Below are 16 crystals of 5 elements. Their density, formation energy and volume per atom were calculated using PBEsol as implemented in VASP 6.6.1. The mean atomic mass is not a calculated result but follows from the formula.

\begin{tabular}{lrrrrr}
\hline
crystal & structure & density (g/cm³) & formation energy (eV/atom) & mean atomic mass (u) & volume per atom (Å³) \\
\hline
HfSiGeSnO8 & P2 & 7.280 & -2.46 & 43.83 & 10.00 \\
Mg2ZnCdW4O16 & C2 & 7.413 & -2.23 & 50.74 & 11.37 \\
LuY3Si6N8O6 & Cm & 4.872 & -2.21 & 34.09 & 11.62 \\
SrCaZrTiO6 & Pmm2 & 4.607 & -3.28 & 36.28 & 13.08 \\
BaNaTiBiO6 & F-43m & 6.369 & -2.17 & 51.32 & 13.38 \\
ZrHfNbMoO8 & P2 & 6.037 & -2.84 & 48.88 & 13.45 \\
Al3Ga2In3PN7 & Cm & 5.353 & -0.54 & 43.37 & 13.45 \\
Zr2AlIn2CdNi4 & Amm2 & 8.068 & -0.31 & 78.63 & 16.18 \\
TaNbGe2BiSb & Imm2 & 10.753 & -0.22 & 124.98 & 19.30 \\
ZrSiGeSnO8 & P1 & 2.987 & -2.28 & 36.55 & 20.32 \\
AlGa2Sb3As4P2 & Cm & 5.257 & -0.08 & 74.45 & 23.52 \\
Al12BiSb4AsP6 & Cm & 3.653 & -0.27 & 53.36 & 24.25 \\
Zn3Cd3TeSe3S2 & Cm & 5.348 & -0.57 & 80.17 & 24.89 \\
Zn2CdHg3Te3S3 & Cm & 6.649 & -0.31 & 110.33 & 27.55 \\
K4AgAuSbP & Cm & 4.216 & -0.41 & 76.75 & 30.23 \\
Cs2GeSnBr4Cl2 & Pmmm & 4.122 & -1.33 & 84.77 & 34.15 \\
\hline
\end{tabular}

In most cases a crystal with a higher formation energy also has a higher mean atomic mass. One exception is Al12BiSb4AsP6, whose formation energy of −0.27 eV/atom is higher than the −1.33 eV/atom of Cs2GeSnBr4Cl2, whilst its mean atomic mass, 53.36 u, is lower than 84.77 u.